# Table of band gap on the k-point mesh, maximum atomic spin moment and formation energy for crystals that contain fluorine

For 9 crystals that contain fluorine, the table gives band gap on the k-point mesh, maximum atomic spin moment and formation energy as calculated with PBE+U in VASP. Zero stands for any gap under 0.1 eV.

```
crystal      structure  gap on the k-point mesh (eV)  max. spin moment of an atom (μB)  formation energy (eV/atom)
Rb2KVF6         I4/mmm                          2.49                              1.90                       −3.17
LiNi6Ag2F18       P321                          0.00                              1.84                       −2.11
NaLiFe2F7         Imma                          1.61                              4.42                       −2.80
Cs2KMnF6        I4/mmm                          1.74                              3.82                       −3.01
Ca3CoO4F        I4/mcm                          1.73                              2.96                       −2.87
Mn3FeF10        P2_1/c                          0.85                              4.66                       −2.82
MnPtF4          I4/mcm                          1.43                              4.70                       −2.02
Rb2ZrCo3F12       R-3m                          3.21                              2.79                       −3.01
RbCrCoF6          C2/m                          2.69                              2.93                       −2.87
```

At −2.02 eV/atom, the formation energy of MnPtF4 is the highest in the table. At −3.17 eV/atom, that of Rb2KVF6 is the lowest. As a rule, where the band gap on the k-point mesh is larger, the formation energy is lower. Compare RbCrCoF6 with Cs2KMnF6: band gap on the k-point mesh 2.69 eV against 1.74 eV, formation energy −2.87 eV/atom against −3.01 eV/atom. The band gap on the k-point mesh of RbCrCoF6 is larger, and still its formation energy is higher. Calculations of this kind do not show whether all these crystals can be made. Some exist only on paper.